## Minimum optical phonon frequency, effective electron mass and maximum zone-centre phonon frequency without LO shift of crystals of space group Pm

Listed below are 8 crystals of space group Pm. Their minimum optical phonon frequency, effective electron mass and maximum zone-centre phonon frequency without LO shift were calculated in VASP with PBEsol.

```
crystal	min. optical phonon at Γ (cm⁻¹)	electron mass (mₑ)	max. phonon at Γ, no LO shift (cm⁻¹)
Mg2ZnCdS4	52.4	0.189	360
Si5GeN8	151.0	0.472	1031
YMgGaSnN4	96.5	0.171	644
Cd4SeS3	37.9	0.099	289
ZnSnS2	74.5	0.284	294
Mg4ZnCdAs4	37.6	0.052	296
WSnO5	-104.5	0.797	876
ZrZnAl2N4	129.1	0.346	745
```

- Effective electron mass is largest for WSnO5 (0.797 mₑ) and smallest for Mg4ZnCdAs4 (0.052 mₑ).
- Where maximum zone-centre phonon frequency without LO shift is higher, effective electron mass is mostly larger as well.
- YMgGaSnN4 and ZnSnS2 go against this. YMgGaSnN4 has the higher maximum zone-centre phonon frequency without LO shift (644 cm⁻¹ against 294 cm⁻¹) but a smaller effective electron mass (0.171 mₑ against 0.284 mₑ).
- Averaged over the 3 crystals that contain cadmium, effective electron mass is 0.113 mₑ. The remaining crystals average 0.414 mₑ.

Any negative frequency in the table represents an imaginary phonon mode, meaning that the structure cannot be stable in this form.